Crystals of three elements: volume per atom and density

For 19 crystals of three elements, I calculated volume per atom and density with PBE in the unnamed code, and the table collects them. Mean atomic mass in the table comes from the formula, not from the calculations.

| crystal | volume per atom (Å³) | density (g/cm³) | mean atomic mass (u) |
|---|---|---|---|
| Al3BN2 (I4mm) | 11.27 | 2.941 | 19.96 |
| Na4AlO (P-3m1) | 25.22 | 1.481 | 22.49 |
| AlB2P3 (I-4m2) | 14.49 | 2.703 | 23.59 |
| YAl2N3 (P6/mmm) | 10.95 | 4.673 | 30.82 |
| MnSnO4 (P4/mmm) | 12.42 | 5.295 | 39.61 |
| SrTiC (P4/mmm) | 17.97 | 4.543 | 49.17 |
| CaGe4N (P-43m) | 25.07 | 3.804 | 57.43 |
| K2Ru2B (P4mm) | 20.26 | 4.773 | 58.23 |
| CoIrSi3 (cubic perovskite) | 19.70 | 5.654 | 67.08 |
| ZnHgO2 (P4/mmm) | 13.28 | 9.315 | 74.49 |
| TiTa2Si3 (P4/mmm) | 23.83 | 5.738 | 82.34 |
| Zr4PdGe (P4/mmm) | 31.39 | 4.796 | 90.66 |
| Cd2TeSe5 (Pmm2) | 36.24 | 4.280 | 93.41 |
| ZrTa2C2 (P4/mmm) | 19.34 | 8.195 | 95.43 |
| MgHf2O (P4/mmm) | 20.26 | 8.140 | 99.32 |
| MgCd2Te3 (I-4m2) | 35.63 | 4.908 | 105.32 |
| RbZnOs (P4/mmm) | 41.08 | 4.596 | 113.69 |
| Nb3ReTe (P4mm) | 21.77 | 9.039 | 118.51 |
| NbPbI (P6_3/mmc) | 27.36 | 8.640 | 142.34 |

In general, a higher density comes with a higher mean atomic mass in this table. MnSnO4 goes against this: its density is higher than that of Cd2TeSe5 (5.295 g/cm³ against 4.280 g/cm³), yet its mean atomic mass is lower, 39.61 u against 93.41 u. Although its atoms are heavier, Cd2TeSe5 is less dense than MnSnO4, because they take up more room: 36.24 Å³ per atom against 12.42 Å³. Density is mean atomic mass over volume per atom, so the extra space outweighs the extra mass.